This entry collects mean nearest-neighbour distance, maximum zone-centre phonon frequency without LO shift, formation energy and minimum optical phonon frequency for 17 crystals of three elements. None of the values is measured: I calculated all of them in UPET with PET-OMAD-S.

```
crystal    structure  mean nearest-neighbour distance (Å)  max. phonon at Γ, no LO shift (cm⁻¹)  formation energy (eV/atom)  min. optical phonon at Γ (cm⁻¹)
SiGe5N8          I-4                                1.807                                 861.2                     -0.3193                              150
Sc5GaN6        P-6m2                                2.110                                 675.7                     -1.6671                              126
NbMo3N4         Cmmm                                2.128                                 574.3                     -0.4768                             -322
Sc3TiN4        Pm-3m                                2.195                                 585.9                     -2.0536                              245
AlGa4P5          I-4                                2.356                                 419.9                     -0.4339                              106
MgHgS2            Cm                                2.476                                 346.8                     -0.8014                               22
Ta2NbP3        P-6m2                                2.519                                 396.8                     -1.0426                              121
TiAl4Cu       I4/mmm                                2.617                                 402.0                     -0.0010                               55
BaLaSi4         P2/m                                2.626                                 422.2                     -0.4891                              -48
ZnAl2Pd      Heusler                                2.657                                 240.1                     -0.3482                               65
LiGaAs      P6_3/mmc                                2.689                                 380.4                     -0.2987                               72
Ga3In4Sb7        R3m                                2.717                                 207.3                     -0.0776                               22
KSnP          P6_3mc                                2.810                                 302.3                     -0.3695                               40
Sc2ZnPt      Heusler                                2.829                                 244.6                     -0.8521                               74
BaTaTe3     P6_3/mmc                                2.975                                 170.2                     -0.8177                              -27
Cs3AuSe     P6_3/mmc                                3.479                                 148.9                     -0.5213                              -26
K5Ca2Bi3      I4/mmm                                3.491                                 167.6                     -0.5523                               31
```

The largest mean nearest-neighbour distance in the table belongs to K5Ca2Bi3 (3.491 Å), the smallest to SiGe5N8 (1.807 Å). Where one crystal has a higher maximum zone-centre phonon frequency without LO shift than another, its mean nearest-neighbour distance is usually smaller. BaLaSi4 has a higher maximum zone-centre phonon frequency without LO shift than MgHgS2 (422.2 cm⁻¹ against 346.8 cm⁻¹), yet its mean nearest-neighbour distance is larger: 2.626 Å against 2.476 Å. In the table of phonon frequencies, a negative value stands for an imaginary frequency. Where one appears, I take it to mean that the structure is not stable in this form.